The following table holds calculated volume per atom, lattice parameter c and lattice parameter b for 7 crystals of space group C222 that contain oxygen. The unnamed code was used with r2SCAN+rVV10 for all of them.

| crystal | volume per atom (Å³) | c (Å) | b (Å) |
|---|---|---|---|
| Ge2CO6 | 12.90 | 5.4805 | 8.470 |
| Si2GeO6 | 14.40 | 5.6437 | 8.986 |
| Si2SnO6 | 15.98 | 5.8511 | 9.485 |
| TiGe2O6 | 17.48 | 6.0323 | 9.690 |
| Ge2SnO6 | 18.10 | 6.1151 | 9.750 |
| ZrTi3O8 | 12.05 | 5.4198 | 9.864 |
| ZrSi2O6 | 16.95 | 5.9860 | 9.883 |

Every crystal has the same rank in volume per atom as in lattice parameter c. The largest volume per atom in the table belongs to Ge2SnO6, at 18.10 Å³. The smallest belongs to ZrTi3O8, at 12.05 Å³.